## Table of crystals of three elements with formation energy, volume per atom and minimum direct gap

This table holds formation energy, volume per atom and minimum direct gap of 14 crystals of three elements. None of it is measured. I calculated everything with vdW-DF-cx in SIESTA. Unlike the other columns, the mean atomic mass needs no calculation. The formula gives it.

```
crystal	structure	mean atomic mass (u)	formation energy (eV/atom)	volume per atom (Å³)	minimum direct gap (eV)
K2MgF4	I4/mmm	25.50	-3.32	15.35	6.8
NbO2F	Amm2	35.98	-2.88	15.22	2.0
Ba2SnO4	I4/mmm	65.34	-2.60	16.71	2.6
Cs3BrCl2	Immm	91.59	-2.31	43.65	4.7
ZnGeO2	Cmc2_1	42.50	-1.42	11.67	2.0
Na2NiO2	Cmc2_1	27.33	-1.30	12.01	1.0
LiTaS3	R3c	56.81	-1.24	18.68	0.8
K5NaSe3	P-62m	50.60	-1.06	34.89	1.2
Sc4GeTe7	P-3m1	95.47	-1.05	28.71	1.0
MgZn3Se4	P3m1	67.04	-0.77	24.39	1.5
HfNiSn	half-Heusler	118.63	-0.63	18.57	1.1
TlBiSe2	R-3m	142.83	-0.49	29.99	0.2
Hg2Pb3Se5	C2/m	141.76	-0.45	26.79	0.6
Ge2SeS	P2_1/m	64.07	-0.36	22.35	1.1
```

The volume per atom ranges from 11.67 Å³ for ZnGeO2 to 43.65 Å³ for Cs3BrCl2. Crystals with a larger volume per atom mostly have a higher mean atomic mass too. Compare K5NaSe3 and HfNiSn. The volume per atom of K5NaSe3 is larger (34.89 Å³ against 18.57 Å³), but its mean atomic mass, 50.60 u, is lower than that of HfNiSn, 118.63 u. Compare LiTaS3 and HfNiSn: volume per atom 18.68 Å³ and 18.57 Å³, nearly equal. Mean atomic mass 56.81 u and 118.63 u, clearly apart.